This file holds mean nearest-neighbour distance, minimum optical phonon frequency, band gap and maximum zone-centre phonon frequency without LO shift for 6 crystals of space group R3m that contain germanium. The values come from LDA calculations run in VASP 6.6.1.

```
crystal  mean nearest-neighbour distance (Å)  min. optical phonon at Γ (cm⁻¹)  band gap (eV)  max. phonon at Γ, no LO shift (cm⁻¹)
SiGe3                                  2.406                            65.27          0.297                                   397
Si9Ge                                  2.345                            69.59          0.413                                   506
GeSe                                   2.667                            74.95          0.226                                   125
CdGeN2                                 1.923                            84.00          0.000                                   831
GeS                                    2.546                            89.74          0.199                                   155
ZnGeN2                                 1.859                           122.70          0.000                                   785
```

Sorting by minimum optical phonon frequency roughly reverses the order by band gap. Crystals with a higher minimum optical phonon frequency mostly have a smaller band gap. One exception is Si9Ge. It has a higher minimum optical phonon frequency than SiGe3 (69.59 cm⁻¹ against 65.27 cm⁻¹), but its band gap is larger (0.413 eV against 0.297 eV). With LDA, calculated band gaps tend to be smaller than measured gaps.